Maximum atomic spin moment, formation energy, density and mean nearest-neighbour distance of crystals of space group Cm

The numbers below are calculated, not measured. They give maximum atomic spin moment, formation energy, density and mean nearest-neighbour distance for 6 crystals of space group Cm, from PBE runs in Quantum ESPRESSO 7.5.

| crystal | max. spin moment of an atom (μB) | formation energy (eV/atom) | density (g/cm³) | mean nearest-neighbour distance (Å) |
|---|---|---|---|---|
| MnZnCd2S4 | 4.11 | -0.652 | 4.19 | 2.42 |
| MgZnCd2Co2O6 | 2.44 | -1.171 | 5.39 | 2.01 |
| NiH4BrClO2 | 1.50 | -0.834 | 2.82 | 1.42 |
| Co2CuRu | 1.78 | 0.212 | 9.75 | 2.51 |
| TiVO4 | 0.72 | -2.700 | 3.80 | 1.83 |
| TiCrCN | 1.68 | -0.766 | 5.62 | 2.08 |

Crystals with a larger mean nearest-neighbour distance mostly have a higher density as well. It's a tendency, not a rule. The trend breaks for MnZnCd2S4 and MgZnCd2Co2O6. Their mean nearest-neighbour distances are 2.42 Å and 2.01 Å, their densities 4.19 g/cm³ and 5.39 g/cm³. So MnZnCd2S4 has the larger mean nearest-neighbour distance but a lower density. The highest density in the table belongs to Co2CuRu (9.75 g/cm³). The lowest belongs to NiH4BrClO2 (2.82 g/cm³).